# Table of ionisation energy, band gap and electron affinity: films that contain gallium

Each row below is one of 8 films that contain gallium, with its ionisation energy, band gap and electron affinity as calculated by GPAW using PBE0@PBE. We started from structures that had been relaxed with LDA.

| crystal | crystal structure | film | ionisation energy (eV) | band gap (eV) | electron affinity (eV) |
|---|---|---|---|---|---|
| GaSb(110) | zinc blende | 8.6 Å | 5.138 | 1.77 | 3.369 |
| AlGaSbAs(11-20) | R3m | 8.3 Å | 5.535 | 1.99 | 3.543 |
| Ga2InAs3(100) | Imm2 | 4.1 Å | 5.904 | 2.88 | 3.019 |
| Ga3AlAs4(010) | Cm | 9.9 Å | 5.913 | 2.56 | 3.353 |
| Al3GaSbAs3(010) | Cm | 4.1 Å | 6.118 | 2.99 | 3.132 |
| GaN(110) | zinc blende | 6.3 Å | 7.012 | 3.64 | 3.375 |
| Ga2S3(010) | Cc | 9.5 Å | 7.201 | 3.80 | 3.403 |
| AlGaO3(001) | C2/m | 11.0 Å | 8.554 | 4.18 | 4.378 |

Among the crystals in the table, AlGaO3(001) has the highest ionisation energy at 8.554 eV, and GaSb(110) has the lowest at 5.138 eV. There is a general trend in the table for the ionisation energy to be higher where the band gap is larger. One exception is Ga2InAs3(100). Its band gap is larger than that of Ga3AlAs4(010) (2.88 eV against 2.56 eV), yet its ionisation energy is lower (5.904 eV against 5.913 eV).